Listed below are 8 crystals of space group C2/m with their effective hole mass and volume per atom. All values were computed with rev-vdW-DF2 using VASP.

| crystal | hole mass (mₑ) | volume per atom (Å³) |
|---|---|---|
| GeSnO3 | 0.489 | 13.8 |
| FeTe2C2N2 | 2.059 | 18.3 |
| ZnPS3 | 0.653 | 19.8 |
| Hf2TiS6 | 0.620 | 20.9 |
| WMoTeSe3 | 1.232 | 21.8 |
| AlCl3 | 1.510 | 22.1 |
| GaSe | 0.286 | 24.9 |
| MnI2 | 0.663 | 32.7 |

The volume per atom does not follow the effective hole mass in any consistent way here.